Listed here are 12 films that contain strontium together with their band gap and surface energy. The calculations used PBEsol as implemented in GPAW.

```
crystal           crystal structure    film  band gap (eV)  surface energy (J/m²)
BaSrBiCl(110)                P4/mmm   9.9 Å           0.33                   0.27
SrCl2(010)                     Pnnm  13.3 Å           4.95                   0.30
SrPbF4(11-20)                  R-3m   6.2 Å           4.34                   0.45
SrHBr(100)                   P4/nmm   8.4 Å           3.70                   0.49
SrAl2GaAs(11-20)               P3m1   6.4 Å           0.00                   0.72
Sr2MgH6(10-10)                P-3m1  18.7 Å           1.66                   0.74
SrCaSn(010)                    Pnma  10.3 Å           0.25                   0.74
SrGa4(100)                   I4/mmm   4.4 Å           0.00                   0.83
SrMoSnO6(11-20)                P312  10.7 Å           1.56                   0.83
BaSrSi4(100)                  I-4m2   4.5 Å           0.00                   0.85
SrCu2O3(100)                   Cmmm   5.9 Å           0.00                   0.95
SrVN2(010)                   P2_1/c  11.0 Å           0.00                   1.51
```

As a rule, the entries with a larger band gap are those with a lower surface energy. Compare SrMoSnO6(11-20) with SrAl2GaAs(11-20). SrMoSnO6(11-20) has the larger band gap, 1.56 eV against 0.00 eV, and still its surface energy of 0.83 J/m² is higher than the 0.72 J/m² of SrAl2GaAs(11-20). The highest surface energy in the table belongs to SrVN2(010), at 1.51 J/m², and the lowest to BaSrBiCl(110), at 0.27 J/m².